For 9 crystals of two elements the table gives bulk moduli. The numbers were calculated with HSE06, run in the unnamed plane-wave code. No calculation is needed for the mean atomic mass, since the formula fixes it.

| crystal | bulk modulus (GPa) | mean atomic mass (u) |
|---|---|---|
| SrF2 (fluorite) | 70 | 41.9 |
| AuAl2 (fluorite) | 114 | 83.6 |
| CoGa (CsCl type) | 204 | 64.3 |
| HgF2 (fluorite) | 99 | 79.5 |
| NaBr (rock salt) | 20 | 51.4 |
| PtAl2 (fluorite) | 140 | 83.0 |
| CoAl (CsCl type) | 204 | 43.0 |
| Rb2S (antifluorite) | 17 | 67.7 |
| NiAl (CsCl type) | 172 | 42.8 |

Knowing the mean atomic mass here tells you little about the bulk modulus. The 3 crystals that belong to the CsCl type have a mean bulk modulus of 193 GPa. For the others it is 77 GPa.